## Band gap and formation energy of crystals that contain strontium

Listed below are 7 crystals that contain strontium together with their band gap and formation energy, each obtained from an rVV10 calculation in VASP 6.6.1.

```
crystal            band gap (eV)  formation energy (eV/atom)
Sr2Bi2Te5 (P-3m1)          0.000                     -0.6041
Sr2TaBiO6 (Pmm2)           1.679                     -2.6289
SrSnTeSe2 (R3m)            0.000                     -0.7719
SrPbPCl (Pmm2)             0.322                     -0.9516
SrCaTeS (R3m)              1.438                     -1.9788
SrMoGeO6 (P312)            1.763                     -2.3093
SrPbPBr (Pmm2)             0.154                     -0.8566
```

Crystals with a larger band gap tend, on the whole, to have a lower formation energy. An exception is SrMoGeO6 compared with Sr2TaBiO6: although the band gap of SrMoGeO6 is larger (1.763 eV against 1.679 eV), its formation energy is higher (-2.3093 eV/atom against -2.6289 eV/atom).